**Crystals that contain strontium: shear modulus, Poisson's ratio and heat capacity at 300 K**

The shear modulus, Poisson's ratio and heat capacity at 300 K shown below were not measured but calculated, with PBEsol in Quantum ESPRESSO, for 9 crystals that contain strontium. These results do not tell us whether all of the crystals can really be made. Some of them have so far appeared only in calculations.

| crystal | shear modulus (GPa) | Poisson's ratio | isobaric heat capacity at 300 K (J/(K·mol of atoms)) |
|---|---|---|---|
| Sr3Ca (Cu3Au type) | 6.64 | 0.29 | 26 |
| BaSr3Cl8 (Pm-3m) | 14.10 | 0.33 | 25 |
| SrCa3Te4 (Pm-3m) | 24.40 | 0.24 | 25 |
| BaSrBrN (P2/m) | 23.35 | 0.28 | 24 |
| SrSi (Cmcm) | 33.10 | 0.22 | 24 |
| Sr2CaSbN (P4/mmm) | 43.95 | 0.18 | 24 |
| SrCaBrN (P2/m) | 33.42 | 0.25 | 24 |
| SrSi2 (I4_1/amd) | 41.35 | 0.22 | 23 |
| SrCaZnN2 (Cmcm) | 40.92 | 0.28 | 22 |

If we sort the table by Poisson's ratio, BaSr3Cl8 comes out on top with 0.33, and Sr2CaSbN sits at the bottom with 0.18. In most cases, the crystal with the higher shear modulus of a pair is also the one whose Poisson's ratio is lower, so one property tends to fall as the other rises. We should not expect the rule to hold for every pair. For SrCaZnN2 and SrCa3Te4, the shear modulus values are 40.92 GPa and 24.40 GPa, so SrCaZnN2 has the higher one, but the Poisson's ratio values are 0.28 and 0.24, and the Poisson's ratio of SrCaZnN2 is higher. Looking only at the shear modulus, we could hardly tell SrSi2 (41.35 GPa) from SrCaZnN2 (40.92 GPa). Their Poisson's ratio, on the other hand, is clearly different, with 0.22 and 0.28.